Defect formation energy and outward shift of the neighbours of point defects in crystals that contain zinc

Here we consider 9 point defects in crystals that contain zinc and report their defect formation energy and outward shift of the neighbours, which were calculated at the r2SCAN level with VASP.

| crystal | crystal structure | defect | defect formation energy (eV) | mean outward shift of neighbours (Å) |
|---|---|---|---|---|
| Zn3SiGe2N6 | C2/m | Zn vacancy (site 1 of 2), cell of 35 atoms | 2.403 | 0.070 |
| LiZn3 | P6_3/mmc | Zn-on-Li antisite, cell of 24 atoms | −0.132 | 0.015 |
| KZn4As3 | P4/mmm | K vacancy, cell of 31 atoms | 2.232 | −0.013 |
| ZnS | P6_3mc | Zn vacancy (site 2 of 3), cell of 35 atoms | 4.628 | −0.039 |
| Zn2Ni3O8 | P6_3mc | Ni-on-Zn antisite (6-fold site), cell of 26 atoms | 0.363 | −0.057 |
| ZnHgS2 | R3m | Hg vacancy, cell of 27 atoms | 2.424 | −0.229 |
| Zn2SeS | R3m | Se vacancy, cell of 27 atoms | 3.530 | −0.300 |
| Ba2ZnWO6 | Fm-3m | O vacancy, cell of 39 atoms | 5.704 | −0.365 |
| Na2Zn2O3 | P2_1/c | O vacancy (6-fold site), cell of 27 atoms | 4.343 | −0.550 |

In most cases, a crystal with a higher defect formation energy than another has a smaller outward shift of the neighbours. Not every pair follows this pattern. Although the Zn vacancy in Zn3SiGe2N6 has a higher defect formation energy than the Ni-on-Zn antisite in Zn2Ni3O8, 2.403 eV versus 0.363 eV, its outward shift of the neighbours of 0.070 Å is larger than that of the Ni-on-Zn antisite in Zn2Ni3O8, which is −0.057 Å. Another exception is found in the Zn vacancy in ZnS and the Hg vacancy in ZnHgS2. Here the Zn vacancy in ZnS has the higher defect formation energy, 4.628 eV against 2.424 eV for the Hg vacancy in ZnHgS2, while its outward shift of the neighbours of −0.039 Å is larger than that of the Hg vacancy in ZnHgS2, which is −0.229 Å. All defects are taken to be neutral, with energies given for exchange of atoms with the pure elements.